This table covers 9 films with (0001) faces. The ionisation energy, electron affinity and minimum direct gap shown for each were computed with PBE, and the runs were done in VASP. Before these calculations, all structures had been relaxed with PBEsol.

| crystal | crystal structure | film | ionisation energy (eV) | electron affinity (eV) | minimum direct gap (eV) |
|---|---|---|---|---|---|
| Sc2O3(0001) | P-3m1 | 16.6 Å | 6.87 | 3.141 | 4.0 |
| Mg3P2(0001) | P-3m1 | 13.0 Å | 3.86 | 2.133 | 1.9 |
| TlMo3Te3(0001) | P6_3/m | 9.1 Å | 4.47 | 4.299 | 0.2 |
| Si15As2N18(0001) | – | 7 Å, As at the surface | 5.32 | 4.148 | 1.3 |
| Si3N4(0001) | – | 7 Å, N at the surface | 5.77 | 3.846 | 1.9 |
| In2O3(0001) | R-3c | 7.3 Å | 6.67 | 4.990 | 1.7 |
| CdSnO3(0001) | R-3 | 5.0 Å | 6.06 | 4.038 | 2.0 |
| In2S3(0001) | R-3c | 11.7 Å | 6.76 | 5.840 | 1.0 |
| Sn(0001) | P6_3/mmc | 7.6 Å, H-capped | 4.59 | 4.390 | 0.2 |

If we split the table, the 3 crystals that contain oxygen come to a mean minimum direct gap of 2.6 eV, compared with 1.1 eV for the remaining ones. As a rule, the minimum direct gap is smaller where the electron affinity is larger, with some exceptions. The trend does not hold for In2O3(0001) and TlMo3Te3(0001). With 4.990 eV against 4.299 eV, In2O3(0001) has the larger electron affinity, and still its minimum direct gap, at 1.7 eV, is larger than that of TlMo3Te3(0001), at 0.2 eV.